Calculated Debye temperature, linear thermal expansion coefficient at 300 K and Grüneisen parameter: crystals that contain copper

For 14 crystals that contain copper, we calculated the Debye temperature, linear thermal expansion coefficient at 300 K and Grüneisen parameter with PBEsol, using Quantum ESPRESSO. The results are collected in the table.

```
crystal	structure	elastic Debye temperature (K)	linear thermal expansion at 300 K (×10⁻⁶/K)	Grüneisen parameter at 300 K
ScGa2Cu3O6	C2/m	455	5	0.842
CuBr	wurtzite	180	10	0.897
Cu4I3Cl	P-43m	189	14	1.311
Ti4Al3Cu	I4/mmm	496	10	1.469
YCu5	P6/mmm	355	13	1.784
ZnBe2Cu3	P-3m1	441	15	1.934
NiCu2	Immm	421	12	1.974
Al2CoCu	Heusler	493	13	1.982
Al2NiCu	Heusler	479	14	2.093
AlCu	WC type	433	16	2.093
AlCuIr2	P4/mmm	377	8	2.130
Al2Cu	Immm	367	19	2.264
Al2CuAg	P2/m	325	18	2.275
Al3Cu	I4/mmm	406	20	2.382
```

Of all crystals in the table, Ti4Al3Cu has the highest Debye temperature (496 K), and CuBr has the lowest Debye temperature (180 K). If you sort the crystals by Debye temperature, the linear thermal expansion coefficient at 300 K column shows no clear pattern.